For 12 crystals of space group P3m1, the transverse speed of sound and volume per atom were obtained from SevenNet-0 calculations carried out in SevenNet, and the results are compiled below.

| crystal | transverse speed of sound (km/s) | volume per atom (Å³) |
|---|---|---|
| RbTlSnF6 | 1.2 | 18.293 |
| ZrHfSnSe6 | 1.6 | 24.887 |
| Ti2CuAg | 1.6 | 16.338 |
| Cd3HgSeS3 | 1.6 | 27.332 |
| EuZn2AsP | 1.9 | 21.030 |
| Zn3HgSe2S2 | 1.9 | 23.602 |
| NaNiCuS2 | 2.0 | 16.772 |
| MnCo9PtRu | 2.2 | 11.400 |
| AlInB2N4 | 2.8 | 9.365 |
| TiNbC | 3.3 | 13.698 |
| Zr2HfTi3N6 | 3.8 | 10.863 |
| Si7SnC8 | 5.4 | 11.204 |

Crystals with a larger volume per atom tend to show a lower transverse speed of sound. This tendency is not followed by EuZn2AsP and Ti2CuAg. Although the volume per atom of EuZn2AsP is larger (21.030 Å³ against 16.338 Å³), its transverse speed of sound of 1.9 km/s is higher than the 1.6 km/s of Ti2CuAg.

MnCo9PtRu and Si7SnC8 have nearly the same volume per atom (11.400 Å³ and 11.204 Å³) but clearly different transverse speeds of sound (2.2 km/s and 5.4 km/s). A mean volume per atom of 25.274 Å³ is found for the 3 crystals that contain selenium, and of 14.329 Å³ for the others.